**Computed lattice parameter b, lattice parameter c and volume per atom for crystals of space group P1 that contain sulfur**

In the following table, 6 crystals of space group P1 that contain sulfur are compared by their lattice parameter b, lattice parameter c and volume per atom, as calculated with HSE06+D3 in VASP 6.6.1. As a quantity determined by the formula, the mean atomic mass is not among the calculated results.

<table>
<tr><th>crystal</th><th>b (Å)</th><th>mean atomic mass (u)</th><th>c (Å)</th><th>volume per atom (Å³)</th></tr>
<tr><td>Bi3Sb3Te3Se4S2</td><td>7.1499</td><td>117.0</td><td>10.231</td><td>29.387</td></tr>
<tr><td>BiSb5Te3Se4S2</td><td>7.0773</td><td>105.4</td><td>10.246</td><td>28.958</td></tr>
<tr><td>P8Se11S</td><td>10.2633</td><td>57.4</td><td>11.240</td><td>26.306</td></tr>
<tr><td>ZrSeS</td><td>6.4339</td><td>67.4</td><td>7.192</td><td>24.669</td></tr>
<tr><td>P4SeS5</td><td>10.1025</td><td>36.3</td><td>10.719</td><td>24.509</td></tr>
<tr><td>BiSbS4</td><td>8.0140</td><td>76.5</td><td>9.709</td><td>24.366</td></tr>
</table>

As a rule, though with some exceptions, the lattice parameter c is larger for crystals whose lattice parameter b is larger. Compared with BiSb5Te3Se4S2, BiSbS4 has a larger lattice parameter b (8.0140 Å versus 7.0773 Å) but a smaller lattice parameter c (9.709 Å versus 10.246 Å), contrary to the general pattern.